Density, elastic constant C13, Debye temperature and effective electron mass across crystals that contain nitrogen

I ran PBEsol calculations in VASP for 9 crystals that contain nitrogen. The table gives their density, elastic constant C13, Debye temperature and effective electron mass.

\begin{tabular}{lrrrrr}
\hline
crystal & structure & density (g/cm³) & C13 (GPa) & elastic Debye temperature (K) & electron mass (mₑ) \\
\hline
LiCSN & R3m & 1.33 & 11 & 233 & 1.255 \\
AlGa2P2N & I-4m2 & 3.96 & 79 & 487 & 0.149 \\
Al4GaAs3N2 & I-4m2 & 4.16 & 77 & 450 & 0.154 \\
ZnSiN2 & P3m1 & 4.83 & 91 & 671 & 0.230 \\
YScGaN3 & P3m1 & 5.86 & 100 & 545 & 0.347 \\
GaN & wurtzite & 6.12 & 92 & 619 & 0.170 \\
Sc2GaInN4 & R-3m & 6.18 & 104 & 598 & 0.590 \\
Sc2Ga3InN6 & P-3m1 & 6.55 & 101 & 607 & 0.352 \\
Hf2CN4 & P-3m1 & 8.37 & 119 & 294 & 1.077 \\
\hline
\end{tabular}

Crystals with a higher elastic constant C13 mostly have a higher density as well. It is a tendency, not a strict rule. AlGa2P2N and Al4GaAs3N2 go against this. AlGa2P2N has the higher elastic constant C13, 79 GPa against 77 GPa. Yet its density is lower, 3.96 g/cm³ against 4.16 g/cm³. For elastic constant C13, Hf2CN4 is at the top with 119 GPa. LiCSN is at the bottom with 11 GPa.